## Elastic constants C13 of crystals of space group I4/mmm

For 17 crystals of space group I4/mmm, the elastic constants C13 were calculated with PET-OMAD-S using UPET 0.3.1. The results are collected in the following table. The mean atomic mass in the table is not a calculated result but follows directly from the chemical formula.

\begin{tabular}{lrr}
\hline
crystal & mean atomic mass (u) & C13 (GPa) \\
\hline
ZrPd2Si2 & 72 & 138 \\
YNi2B2C & 40 & 132 \\
YSc4N5 & 34 & 85 \\
BaCaPd4Bi4 & 144 & 54 \\
LaCd4 & 118 & 49 \\
TiGa3 & 64 & 46 \\
In2CuSn2 & 106 & 46 \\
BaHg2As2 & 138 & 44 \\
Ge & 73 & 35 \\
KCu2Se2 & 65 & 28 \\
Na2Mg5Sn3 & 52 & 22 \\
Li2BC2 & 10 & 19 \\
Rb2Mg5Sn3 & 65 & 17 \\
SrC2 & 37 & 11 \\
SnPb4Se5 & 134 & 10 \\
K5Ca2Bi3 & 90 & 10 \\
K2Na3Cl5 & 32 & 8 \\
\hline
\end{tabular}

Of all crystals listed, ZrPd2Si2 shows the highest elastic constant C13 (138 GPa). At the other end of the range stands K2Na3Cl5, with 8 GPa. For the crystals considered here, the mean atomic mass and the elastic constant C13 vary largely independently of each other. Separating out the 3 crystals that contain potassium gives a mean elastic constant C13 of 15 GPa for this subset and 51 GPa for the others.